The Fermi velocity, density and volume per atom of 15 crystals that contain vanadium are given in the table. All of them were obtained from calculations with LDA in SIESTA.

| crystal | mean Fermi velocity (×10⁵ m/s) | density (g/cm³) | volume per atom (Å³) |
|---|---|---|---|
| ScVGa2 (Pmmm) | 3.1 | 6.5 | 15.07 |
| V2SeS (Imm2) | 3.1 | 6.4 | 13.84 |
| VMoC2 (P-3m1) | 3.2 | 7.4 | 9.59 |
| VSe (WC type) | 3.0 | 7.2 | 15.00 |
| TiVC2 (R-3m) | 4.3 | 5.6 | 9.14 |
| VRu (CsCl type) | 3.1 | 9.8 | 12.92 |
| VPt (Pmma) | 3.3 | 15.1 | 13.52 |
| NbVCO (R3m) | 4.7 | 7.1 | 10.05 |
| VGeSnC (R3m) | 5.1 | 6.2 | 17.03 |
| VGa (Cmcm) | 2.8 | 7.5 | 13.44 |
| V2In (I4/mmm) | 3.5 | 7.9 | 15.23 |
| VCoSi2 (P4/mmm) | 2.1 | 6.1 | 11.25 |
| NbVBC (R3m) | 3.8 | 6.8 | 10.19 |
| VPt (P4/mmm) | 4.8 | 15.1 | 13.50 |
| TaVN2 (P-3m1) | 3.0 | 11.5 | 9.40 |

There is no clear pattern linking the volume per atom to the Fermi velocity in these data. A similar volume per atom does not guarantee a similar Fermi velocity. VGa and VPt (P4/mmm) sit at 13.44 Å³ and 13.50 Å³, yet their Fermi velocity values are 2.8 ×10⁵ m/s and 4.8 ×10⁵ m/s.